### Crystals of two elements, calculated mean nearest-neighbour distance, Young's modulus and bulk modulus

This page collects calculated mean nearest-neighbour distance, Young's modulus and bulk modulus for 13 crystals of two elements. The calculations used r2SCAN+rVV10 in the unnamed plane-wave code. The mean atomic mass follows directly from each formula.

```
crystal             mean nearest-neighbour distance (Å)  Young's modulus (GPa)  mean atomic mass (u)  bulk modulus (GPa)
CO2 (Pa-3)                                        1.160                   15.4                  14.7                12.7
CrB2 (P6_3/mmc)                                   1.852                  602.5                  24.5               300.7
CS2 (Pa-3)                                        1.552                    9.2                  25.4                 7.5
NiO (rock salt)                                   2.088                  262.4                  37.3               222.5
SrO2 (I4/mmm)                                     1.848                  130.7                  39.9                91.6
In2O3 (Pbcn)                                      2.137                  200.8                  55.5               188.5
LuMg3 (Cu3Au type)                                3.239                   39.1                  62.0                44.3
Te2C (Pa-3)                                       1.905                    8.9                  89.1                 8.5
TaC (NiAs type)                                   2.269                  478.6                  96.5               315.0
VTe2 (P6_3/mmc)                                   2.709                   47.5                 102.0                33.3
WSe2 (P6_3/mmc)                                   2.530                   91.4                 113.9                51.6
CdI2 (P3m1)                                       2.995                   24.1                 122.1                18.6
NbIr3 (Cu3Au type)                                2.750                  562.8                 167.4               348.3
```

Of all entries, LuMg3 has the largest mean nearest-neighbour distance, 3.239 Å. CO2 has the smallest one, 1.160 Å. Crystals with a larger mean nearest-neighbour distance mostly have a higher mean atomic mass as well. The tendency does not hold for LuMg3 compared with WSe2. LuMg3 has the larger mean nearest-neighbour distance, 3.239 Å against 2.530 Å. Its mean atomic mass of 62.0 u is still lower than the 113.9 u of WSe2. Compare VTe2 and NbIr3. The mean nearest-neighbour distance is almost equal (2.709 Å and 2.750 Å). The mean atomic mass is clearly different (102.0 u and 167.4 u).